**Calculated volume per atom and density of crystals of space group F-43m**

The volume per atom and density of 11 crystals of space group F-43m were calculated with MACE at the MACE-MPA-0 level and are collected in the table. Unlike the other columns, the mean atomic mass comes straight from the formula rather than from the calculations.

| crystal | volume per atom (Å³) | density (g/cm³) | mean atomic mass (u) |
|---|---|---|---|
| NiAu2Sn | 17.341 | 13.68 | 142.84 |
| Zn4GaRe | 13.928 | 10.28 | 86.24 |
| BaNaHfNbO6 | 13.941 | 6.29 | 52.77 |
| Cr4InAgSe8 | 22.744 | 5.54 | 75.89 |
| BaCaLaAsO6 | 14.762 | 5.48 | 48.72 |
| CdFe4GeO8 | 11.846 | 5.37 | 38.32 |
| SrNbCrGeO6 | 12.723 | 5.24 | 40.11 |
| Al4CdCuO8 | 10.332 | 4.73 | 29.42 |
| Cr4InCuS8 | 18.613 | 4.10 | 45.92 |
| V4GaS8 | 17.675 | 3.83 | 40.77 |
| SiSnS4 | 51.290 | 1.48 | 45.84 |

- On the whole, the mean atomic mass is higher where the density is higher.
- Not every pair fits. CdFe4GeO8 has a density of 5.37 g/cm³ and Cr4InCuS8 one of 4.10 g/cm³, yet the mean atomic mass of CdFe4GeO8 (38.32 u) is lower than that of Cr4InCuS8 (45.92 u).
- More room per atom explains it: Cr4InCuS8 has 18.613 Å³ and CdFe4GeO8 only 11.846 Å³, so Cr4InCuS8 is less dense in spite of its heavier atoms.